## Change in volume per atom and distance to the site's neighbours of titanium-doped crystals

Calculations with SevenNet-l3i5 in SevenNet 0.13.0 gave the change in volume per atom and distance to the site's neighbours of 15 titanium-doped crystals, which are collected in the table.

```
crystal	crystal structure	defect	change in volume (%)	mean distance to neighbours (Å)
LuVS4	I4_1/amd	Ti-doped, cell of 36 atoms	0.836	2.2476
SrNbRu2Si2	P4mm	Ti-doped, cell of 24 atoms	0.581	2.7707
LiV2O5	Pnma	Ti-doped, cell of 32 atoms	0.571	1.7391
VInB2O6	R-3	Ti-doped, cell of 40 atoms	0.398	2.0123
Al2Ga4As5P	P3m1	Ti-doped, cell of 36 atoms	0.338	2.4887
YScInN3	I4mm	Ti-doped, cell of 30 atoms	-0.530	2.2226
TaNbC2	P4/mmm	Ti-doped, cell of 32 atoms	-0.647	2.2119
ZrRuAs	P-62m	Ti-doped, cell of 27 atoms	-0.906	3.0496
LaNbO4	I4_1/a	Ti-doped, cell of 24 atoms	-1.158	1.8596
Sc3InN4	I4/mmm	Ti-doped, cell of 32 atoms	-1.163	2.1716
CdS	zinc blende	Ti-doped, cell of 32 atoms	-1.174	2.3735
ZrHfC2	R-3m	Ti-doped, cell of 28 atoms	-1.200	2.2773
Zr3HfC4	Pm-3m	Ti-doped, cell of 32 atoms	-1.331	2.2796
ZrV2	cubic Laves	Ti-doped, cell of 24 atoms	-1.374	3.0105
La2O3	Ia-3	Ti-doped, cell of 40 atoms	-3.171	2.0757
```

A plot of the distance to the site's neighbours against the change in volume per atom for these crystals would show no clear trend. Ti-doped SrNbRu2Si2 and Ti-doped LiV2O5 have nearly the same change in volume per atom (0.581 % and 0.571 %) but clearly different values of distance to the site's neighbours (2.7707 Å and 1.7391 Å).